## Formation energy, minimum optical phonon frequency and maximum zone-centre phonon frequency without LO shift across a set of crystals that contain silicon

We start from 10 crystals that contain silicon. For each of them the table gives the formation energy, minimum optical phonon frequency and maximum zone-centre phonon frequency without LO shift, calculated at the HSE06 level with the unnamed plane-wave code.

| crystal | structure | formation energy (eV/atom) | min. optical phonon at Γ (cm⁻¹) | max. phonon at Γ, no LO shift (cm⁻¹) |
|---|---|---|---|---|
| SiPbO3 | cubic perovskite | -1.789 | 125.0 | 570 |
| SrSiO3 | cubic perovskite | -2.822 | 250.3 | 643 |
| ZrSiC2 | P-4m2 | 0.024 | 240.1 | 763 |
| HfSiC2 | P-4m2 | -0.015 | 228.2 | 778 |
| TiSiC2 | P-4m2 | -0.130 | 277.3 | 793 |
| SiPbO4 | F-43m | -1.545 | -146.0 | 1074 |
| HfSiO4 | F-43m | -3.158 | 54.4 | 1091 |
| TiSiO4 | F-43m | -3.044 | 32.6 | 1110 |
| SnSiO4 | F-43m | -2.071 | -111.3 | 1118 |
| SiGeO4 | F-43m | -2.250 | -120.0 | 1178 |

The minimum optical phonon frequency is highest for TiSiC2, at 277.3 cm⁻¹, and lowest for SiPbO4, at -146.0 cm⁻¹. Compare the maximum zone-centre phonon frequency without LO shift with the minimum optical phonon frequency: where the first is higher, the second is usually lower. The tendency does not hold for TiSiC2 and SiPbO3. The maximum zone-centre phonon frequency without LO shift of TiSiC2 is higher, 793 cm⁻¹ against 570 cm⁻¹, but its minimum optical phonon frequency, 277.3 cm⁻¹, is higher than that of SiPbO3, 125.0 cm⁻¹. A second exception is TiSiO4 compared with SiPbO4: the maximum zone-centre phonon frequency without LO shift of TiSiO4 is higher (1110 cm⁻¹ against 1074 cm⁻¹), yet its minimum optical phonon frequency is higher (32.6 cm⁻¹ against -146.0 cm⁻¹). Consider TiSiC2 277.3 cm⁻¹, ZrSiC2 240.1 cm⁻¹, HfSiC2 228.2 cm⁻¹. Only one element changes, down a group, and the minimum optical phonon frequency goes down at every step. Compare SiPbO4 and HfSiO4. The maximum zone-centre phonon frequency without LO shift hardly differs (1074 cm⁻¹ against 1091 cm⁻¹), while the minimum optical phonon frequency differs clearly (-146.0 cm⁻¹ against 54.4 cm⁻¹). Before using a structure, check its phonon table. Any negative frequency there is an imaginary frequency, so the structure would not be stable in the form shown.